## The volume per atom and Fermi velocity of crystals that contain nickel

This table gives calculated values of the volume per atom and Fermi velocity for 8 crystals that contain nickel, with every calculation done in CP2K at the LDA level.

```
crystal,volume per atom (Å³),mean Fermi velocity (×10⁵ m/s)
CoNi2 (CdI2 type),10.10,3.215
NiSi (P6_3/mmc),14.48,7.025
InNi2Ag (Heusler),13.71,5.604
MnNi2Ge (Heusler),11.26,4.144
MgNi2Sb (Heusler),13.88,6.414
MgNi (CsCl type),13.22,4.277
NiCu3 (I4/mmm),10.78,5.796
MnNi2Sn (Heusler),12.81,4.538
```

- There is a tendency in the table for a higher Fermi velocity to go together with a larger volume per atom, even if not every crystal fits it.
- When NiCu3 and MgNi are compared, the tendency is reversed: NiCu3 has the higher Fermi velocity, 5.796 ×10⁵ m/s against 4.277 ×10⁵ m/s, yet its volume per atom is smaller, 10.78 Å³ against 13.22 Å³.
- At 14.48 Å³, the volume per atom of NiSi is the largest in the table, whereas CoNi2 has the smallest volume per atom, with 10.10 Å³.